We calculated the Poisson's ratio and elastic constant C13 of 12 crystals of four elements with vdW-DF-C09, using SIESTA, and list them in the table. The mean atomic mass in the table is not a result of the calculations but follows directly from the formula.

```
crystal              Poisson's ratio  mean atomic mass (u)  C13 (GPa)
In3AgSb2Te2 (P-4m2)            0.335                   119         37
BaCd2TeC (P3m1)                0.299                   100         38
CsKCdSe2 (P-4m2)               0.383                    88         21
Ga2InSbAs2 (P3m1)              0.274                    88         28
NaSr2SiI (P4mm)                0.323                    71          5
InBSbP (R3m)                   0.249                    70         35
HfCdMoO6 (P312)                0.326                    54         83
Ba2CaMoO6 (I4/m)               0.385                    51         74
Li2ZnSnS4 (I-42m)              0.322                    41         35
CdMoSiO6 (P312)                0.332                    37         89
Li2VSbO6 (R-3)                 0.242                    28        116
Li2SbPO6 (R-3)                 0.241                    26        134
```

The elastic constant C13 ranges from 5 GPa for NaSr2SiI up to 134 GPa for Li2SbPO6. The elastic constant C13 and the mean atomic mass largely run against each other: a higher elastic constant C13 usually comes with a lower mean atomic mass. Not every pair fits, however. Compared with NaSr2SiI, In3AgSb2Te2 has the higher elastic constant C13, 37 GPa against 5 GPa, and still its mean atomic mass of 119 u is higher than the 71 u of NaSr2SiI.